For this report, 10 crystals that contain gold were studied. Their density, mean nearest-neighbour distance and formation energy, as calculated with LDA in SIESTA 5.4.2, are shown in the table. The mean atomic mass is included for comparison. It is found from the formula rather than from the calculations. Calculations of this kind say nothing about whether all of these crystals can be made, and a few of them are known only on paper.

```
crystal,structure,density (g/cm³),mean nearest-neighbour distance (Å),mean atomic mass (u),formation energy (eV/atom)
InAuSn2,P-6m2,9.14,2.88,137,-0.031
In5Au3Sn3Sb,Amm2,9.08,2.83,137,-0.080
Li4AgAuSb2,P-4m2,7.03,2.79,72,-0.524
CuAuSn2,Imm2,10.40,2.62,124,-0.076
InAuTeS,R3m,7.28,2.53,118,-0.158
InNi3Au3Sn,Pmm2,12.88,2.49,125,0.243
Mn2AuSi,P4/mmm,11.16,2.49,84,-0.065
LiAuS2,Pnnm,6.18,2.44,67,-0.582
Ga2Au2TeS3,C2,7.08,2.36,95,-0.340
Au3PS4,I-42m,7.76,2.23,94,-0.011
```

The highest formation energy is found for InNi3Au3Sn and the lowest for LiAuS2, with values of 0.243 eV/atom and −0.582 eV/atom. The density and the formation energy seem to follow each other: in most cases, a crystal with a higher density also has a higher formation energy. CuAuSn2 departs from this tendency: its density is higher than that of Au3PS4 (10.40 g/cm³ against 7.76 g/cm³), yet its formation energy is lower (−0.076 eV/atom against −0.011 eV/atom). If the table is split, the 4 crystals that contain tin give a mean formation energy of 0.014 eV/atom, and the remaining crystals give −0.280 eV/atom.